Table of minimum direct gaps for crystals of four elements

The table holds calculated minimum direct gaps for 9 crystals of four elements. The method was r2SCAN, and the program was GPAW. The atomic positions and cells had already been relaxed with PBEsol. Note the mean atomic mass column. It is taken from the formula, not from the calculations.

```
crystal              minimum direct gap (eV)  mean atomic mass (u)
Ca2TiGeO6 (P4/mmm)                     2.989                  29.7
CaGeBH (P3m1)                          2.016                  31.1
NaLiNb2O6 (R3)                         4.520                  31.2
ScAlCu2O4 (P-3m1)                      2.463                  32.9
YGa2InO6 (R32)                         2.629                  43.9
LuYSc2O6 (P4/mmm)                      3.001                  45.0
Cs2CdSnCl6 (P4/mmm)                    1.549                  71.0
Tl2SnAs2S6 (P-3)                       1.479                  79.1
BaAuTeF (P4/nmm)                       0.875                 120.2
```

- There is a trend. A larger minimum direct gap tends to go with a lower mean atomic mass.
- Compare LuYSc2O6 and CaGeBH. The minimum direct gap is larger for LuYSc2O6, 3.001 eV against 2.016 eV. Still, the mean atomic mass of LuYSc2O6 is higher, 45.0 u against 31.1 u.
- NaLiNb2O6 has the largest minimum direct gap in the table, 4.520 eV. The smallest minimum direct gap belongs to BaAuTeF, with 0.875 eV.
- On average, the minimum direct gap is 3.120 eV for the crystals that contain oxygen, of which there are 5. It is 1.480 eV for the rest.